**Layer spacing, energy above the bulk and mean nearest-neighbour distance across sheets that contain tellurium**

Here we collect 6 sheets that contain tellurium. For each, the layer spacing, energy above the bulk and mean nearest-neighbour distance were calculated with PBE+D3, using VASP.

\begin{tabular}{lrrrr}
\hline
crystal & form & layer spacing (Å) & energy above the bulk (J/m²) & mean nearest-neighbour distance (Å) \\
\hline
Bi2Te3 & 3 layers & 10.1546 & 0.358 & 3.114 \\
BiSbTe3 & 3 layers & 10.1175 & 0.368 & 3.074 \\
Bi2Te2Se & 3 layers & 10.0934 & 0.338 & 3.068 \\
Sb2TeSe2 & 3 layers & 9.7723 & 0.392 & 2.922 \\
BiTeCl & 4 layers & 6.2769 & 0.368 & 2.983 \\
Cu2TeS & 2 layers & 5.5902 & 0.810 & 2.376 \\
\hline
\end{tabular}

Crystals with a higher energy above the bulk mostly have a smaller mean nearest-neighbour distance, although this is a tendency rather than a strict rule. Not every pair follows this. Although Bi2Te3 has a higher energy above the bulk than Bi2Te2Se (0.358 J/m² against 0.338 J/m²), its mean nearest-neighbour distance is larger (3.114 Å against 3.068 Å). Among these crystals, Cu2TeS has the highest energy above the bulk, at 0.810 J/m², and Bi2Te2Se the lowest energy above the bulk, at 0.338 J/m².